Table of band gap, elastic constant C12 and Debye temperature for crystals with the spinel structure

For 9 crystals with the spinel structure, the band gap, elastic constant C12 and Debye temperature were calculated with r2SCAN in the unnamed plane-wave code and collected in the table below.

| crystal | band gap (eV) | C12 (GPa) | elastic Debye temperature (K) |
|---|---|---|---|
| ZnAl2O4 | 4.77 | 166.2 | 765.7 |
| Sc2ZnO4 | 3.66 | 123.6 | 622.4 |
| ZnGa2O4 | 3.24 | 160.9 | 575.1 |
| Mg2SnO4 | 2.73 | 129.9 | 574.4 |
| MgIn2O4 | 2.60 | 114.8 | 472.7 |
| ZnIn2O4 | 1.92 | 123.5 | 442.6 |
| MgRh2O4 | 1.59 | 159.0 | 455.0 |
| Zn2SnO4 | 1.11 | 155.4 | 428.1 |
| Cd2SnO4 | 0.81 | 125.2 | 337.7 |

ZnAl2O4 showed the largest band gap in the table (4.77 eV), while the smallest band gap, 0.81 eV, was found for Cd2SnO4. Crystals with a higher Debye temperature tended to have a larger band gap as well. Compared with ZnIn2O4, MgRh2O4 had a higher Debye temperature, 455.0 K against 442.6 K, but a smaller band gap, 1.59 eV against 1.92 eV, contrary to the tendency.